Films with (10-10) faces, electron affinity, mean nearest-neighbour distance and band gap

This table lists the electron affinity, mean nearest-neighbour distance and band gap of 6 films with (10-10) faces, which I calculated with LDA in GPAW.

| crystal | crystal structure | film | electron affinity (eV) | mean nearest-neighbour distance (Å) | band gap (eV) |
|---|---|---|---|---|---|
| MgS(10-10) | wurtzite | 3.5 Å | 3.070 | 2.34 | 3.53 |
| AlN(10-10) | wurtzite | 8.0 Å | 3.274 | 1.81 | 2.63 |
| AlAs(10-10) | wurtzite | 13.8 Å | 4.118 | 2.41 | 1.39 |
| InP(10-10) | wurtzite | 7.1 Å | 4.174 | 2.47 | 1.15 |
| GaAs(10-10) | wurtzite | 6.9 Å | 4.105 | 2.40 | 1.05 |
| CdSe(10-10) | wurtzite | 14.8 Å | 4.873 | 2.56 | 0.92 |

I see a tendency for crystals with a larger band gap to have a smaller electron affinity, with some exceptions. Compare AlAs(10-10) with GaAs(10-10). With 1.39 eV against 1.05 eV, AlAs(10-10) has a larger band gap, yet its electron affinity of 4.118 eV is larger than the 4.105 eV of GaAs(10-10). The band gap ranges from 0.92 eV for CdSe(10-10) up to 3.53 eV for MgS(10-10).